**Distance to the site's neighbours and change in volume per atom for point defects in crystals that contain aluminium**

The table lists distance to the site's neighbours and change in volume per atom for 12 point defects in crystals that contain aluminium, calculated with PET-OMat-S in UPET 0.3.1.

| crystal | crystal structure | defect | mean distance to neighbours (Å) | change in volume (%) |
|---|---|---|---|---|
| Al2GaInO6 | Cm | Si-doped, cell of 40 atoms | 1.85 | -3.7 |
| AlIn3BiAs3 | Amm2 | Si-doped, cell of 32 atoms | 2.55 | -2.6 |
| SrAlGaS4 | P4/nbm | Hg-doped, cell of 28 atoms | 2.54 | 0.0 |
| Al2Pt | antifluorite | Ga-doped, cell of 48 atoms | 2.65 | 0.1 |
| Sc7AlN8 | Cmmm | Hf-doped, cell of 32 atoms | 2.23 | 0.2 |
| AlBO3 | R-3c | Si-doped, cell of 40 atoms | 1.65 | 0.5 |
| SrAl2Si2 | P-3m1 | Cd-doped, cell of 30 atoms | 2.69 | 1.2 |
| TiNbAl2Ru4 | P4/mmm | Hg-doped, cell of 32 atoms | 2.74 | 1.6 |
| AlGa3In2N6 | P3m1 | 8.33% Cd | 2.21 | 1.6 |
| Al4Ga3As2P5 | R3m | 8.33% Pb | 2.66 | 1.8 |
| KAlSiO4 | P6_3 | Fe-doped, cell of 42 atoms | 1.86 | 2.6 |
| Ba2TaAlO6 | P4/mmm | Pb-doped, cell of 40 atoms | 2.39 | 10.4 |

The largest change in volume per atom belongs to Pb-doped Ba2TaAlO6, at 10.4 %. The smallest belongs to Si-doped Al2GaInO6, at -3.7 %. The data show no clear dependence of distance to the site's neighbours on change in volume per atom. The 3 crystals that contain indium have a mean change in volume per atom of -1.6 %, the others one of 2.0 %.